## Table of maximum zone-centre phonon frequency without LO shift, elastic constant C13, volume per atom and elastic constant C12 for crystals that contain tin

The table below lists the maximum zone-centre phonon frequency without LO shift, elastic constant C13, volume per atom and elastic constant C12 of 9 crystals that contain tin, all calculated with PET-OMat-S in UPET.

```
crystal      structure  max. phonon at Γ, no LO shift (cm⁻¹)  C13 (GPa)  volume per atom (Å³)  C12 (GPa)
Cs2CdSnI6         P4/m                                 107.9      17.60                  46.2          6
Ge5Sn2Pb3        I-4m2                                 200.2      30.92                  32.1         17
Cs2SnPCl         P-6m2                                 212.1       3.96                  43.1         25
CaMgSn2         P4/mmm                                 205.9      26.54                  25.9         27
CdSn2Te2Se        P3m1                                 143.6      15.31                  30.1         29
Ge2Sn5C3           R3m                                 605.1       9.07                  21.4         36
HfMn6Ge2Sn4     P6/mmm                                 296.7      38.21                  16.1         46
Cu3Ag3Sn2          R3m                                 158.0      66.26                  17.2         83
ZnGa2SnN4        I-42m                                 626.3     112.73                  12.8        111
```

Of the crystals in the table, Cs2CdSnI6 has the largest volume per atom, at 46.2 Å³, and ZnGa2SnN4 has the smallest volume per atom, at 12.8 Å³. Crystals with a larger volume per atom mostly have a lower elastic constant C12. Cs2SnPCl and Ge5Sn2Pb3 go against this. Although Cs2SnPCl has the larger volume per atom of the two, 43.1 Å³ against 32.1 Å³, its elastic constant C12 is higher, 25 GPa against 17 GPa.